The 7 elemental crystals in this table are compared by volume per atom and density. The calculations used PBEsol and were run in the unnamed plane-wave code.

| crystal | volume per atom (Å³) | density (g/cm³) |
|---|---|---|
| In (Pm-3n) | 26.21 | 7.3 |
| Os (I4_1/amd) | 15.59 | 20.3 |
| Rb (Pnma) | 87.99 | 1.6 |
| Ir (Cmmm) | 15.41 | 20.7 |
| Sr (C2/m) | 51.54 | 2.8 |
| Se (Pbam) | 22.93 | 5.7 |
| Ge (R-3m) | 24.21 | 5.0 |

Rb has the largest volume per atom in the table (87.99 Å³). The smallest volume per atom is found for Ir (15.41 Å³). As a rule, a larger volume per atom goes with a lower density, though not in every case. In and Se run against this tendency. Although the volume per atom of In is larger, 26.21 Å³ as against 22.93 Å³, its density (7.3 g/cm³) is higher than that of Se (5.7 g/cm³). In has the larger volume per atom, yet it is denser than Se. The reason is the mean atomic mass: 115 u for In against 79 u for Se. Density is mean atomic mass divided by volume per atom, so the heavier atoms more than offset the extra volume.